The table below lists the volume per atom, density, density of states near the Fermi level and formation energy of 7 crystals of space group P4/mmm. I calculate all values with r2SCAN in the unnamed plane-wave code.

| crystal | volume per atom (Å³) | density (g/cm³) | DOS within 0.2 eV of the Fermi level (states/eV per atom) | formation energy (eV/atom) |
|---|---|---|---|---|
| HgPtTeSe | 22.4 | 11.158 | 0.47 | -0.04 |
| AlCu2W | 13.1 | 10.719 | 0.23 | 0.04 |
| CdCuPb2O4 | 16.4 | 8.259 | 0.10 | -0.86 |
| In6Rh | 23.9 | 7.867 | 0.44 | -0.14 |
| TiNbAl5Mo | 15.7 | 4.899 | 0.50 | -0.32 |
| NbAl6Mo | 15.3 | 4.755 | 0.42 | -0.40 |
| Ca2Cr2O5 | 11.8 | 4.134 | 0.29 | -2.61 |

On the whole, the formation energy rises with the density: where the density is higher, the formation energy tends to be higher too. Compare CdCuPb2O4 with TiNbAl5Mo. The density is 8.259 g/cm³ for CdCuPb2O4 and 4.899 g/cm³ for TiNbAl5Mo. The formation energy is -0.86 eV/atom and -0.32 eV/atom. So CdCuPb2O4 has the higher density and yet the lower formation energy. The formation energy is highest for AlCu2W, at 0.04 eV/atom, and lowest for Ca2Cr2O5, at -2.61 eV/atom.